The table below lists the change in volume per atom, distance to the site's neighbours and density of states near the Fermi level of 20 point defects in crystals that contain iridium. All values were calculated with PBE in VASP.

| crystal | crystal structure | defect | change in volume (%) | mean distance to neighbours (Å) | DOS within 0.4 eV of the Fermi level (states/eV per atom) |
|---|---|---|---|---|---|
| PdPt2IrSi4 | Pm | 12.5% Al | 0.55 | 2.648 | 0.234 |
| TiNbIr2O8 | Cmmm | N-doped, cell of 24 atoms | 0.35 | 1.985 | 0.318 |
| IrSi | Pnma | Ga-doped, cell of 32 atoms | 0.13 | 2.625 | 0.379 |
| Al8Cu2PtIr | C222 | Si-doped, cell of 36 atoms | -0.39 | 2.964 | 0.392 |
| Ir3WO8 | Cmmm | As-doped, cell of 24 atoms | 5.36 | 2.219 | 0.410 |
| CoPd2IrAs2 | Pmn2_1 | 12.5% Ni | -1.16 | 2.845 | 0.455 |
| Mn3Al3Ir2 | P-6m2 | 16.7% Zn | 0.68 | 2.667 | 0.525 |
| Ir3RuO8 | Cmmm | Bi-doped, cell of 24 atoms | 5.02 | 2.193 | 0.527 |
| HfIrRu2O8 | P2/m | 12.5% N | 0.16 | 1.933 | 0.548 |
| Rh3IrO8 | C2/m | In-doped, cell of 24 atoms | 3.21 | 2.121 | 0.551 |
| Sr2Zr2GaIr4 | C2/m | 25% Hf | -0.16 | 2.752 | 0.612 |
| La2Pd3IrGe4 | P4mm | 12.5% Zn | -0.10 | 2.580 | 0.645 |
| LaIr2 | cubic Laves | 25% Cu | -2.12 | 2.663 | 0.732 |
| ScIr2 | cubic Laves | 6.25% Pt | 0.26 | 2.645 | 0.780 |
| Ir | fcc | Ru-doped, cell of 27 atoms | -0.23 | 2.721 | 0.916 |
| IrRu | R-3m | Ag-doped, cell of 32 atoms | 0.58 | 2.763 | 1.009 |
| PtIr6 | R-3m | 16.7% In | 5.06 | 2.838 | 1.045 |
| AgIrRu2 | Pmmm | 25% Pd | 0.93 | 2.788 | 1.141 |
| PtIr3 | Cmmm | Au-doped, cell of 32 atoms | 0.41 | 2.783 | 1.237 |
| Co3Ir | P6_3/mmc | Zn-doped, cell of 24 atoms | -0.19 | 2.567 | 1.284 |

For this set of crystals, there is no clear link between the change in volume per atom and the distance to the site's neighbours.